**Calculated outward shift of the neighbours and maximum shift of a host atom for a set of point defects in crystals that contain tungsten**

We report outward shift of the neighbours and maximum shift of a host atom of 11 point defects in crystals that contain tungsten, all computed with SevenNet-l3i5+D3(BJ) using SevenNet.

| crystal | crystal structure | defect | mean outward shift of neighbours (Å) | max. shift of a host atom (Å) |
|---|---|---|---|---|
| WSe2 | P6_3/mmc | Se vacancy, +0.8% biaxial strain in the (0001) plane, cell of 23 atoms | 0.023 | 0.06 |
| WMoTeSe3 | P3m1 | W vacancy, cell of 23 atoms | -0.056 | 0.06 |
| WMoSe3S | P3m1 | W vacancy, cell of 23 atoms | -0.076 | 0.08 |
| WMoTe2S2 | P-6m2 | Te vacancy, cell of 23 atoms | 0.003 | 0.10 |
| W3MoSe5S3 | P3m1 | S vacancy (site 2 of 3), cell of 35 atoms | 0.070 | 0.09 |
| WMoTeS3 | P3m1 | Te-on-Mo antisite (next to 3 S and 3 Te), cell of 36 atoms | 0.256 | 0.29 |
| W2Se3S | Pmn2_1 | Se vacancy (site 3 of 3), cell of 23 atoms | 0.021 | 0.05 |
| WMoSe2S2 | Pm | Mo vacancy (next to 2 S and 4 Se), cell of 23 atoms | -0.070 | 0.10 |
| WMoSe4 | P-6m2 | Se vacancy (next to 3 Mo), cell of 23 atoms | 0.068 | 0.09 |
| W2Mo2Se5S3 | P3m1 | S vacancy (site 3 of 3), cell of 35 atoms | 0.043 | 0.09 |
| WSi2 | P6_222 | W vacancy, cell of 26 atoms | -0.035 | 0.11 |

- Among these crystals, the Te-on-Mo antisite in WMoTeS3 shows the largest maximum shift of a host atom and the Se vacancy in W2Se3S the smallest, with 0.29 Å and 0.05 Å.
- Maximum shift of a host atom and outward shift of the neighbours show no clear relation in this table.
- The mean maximum shift of a host atom is 0.08 Å for the 8 crystals that contain selenium and 0.17 Å for all others.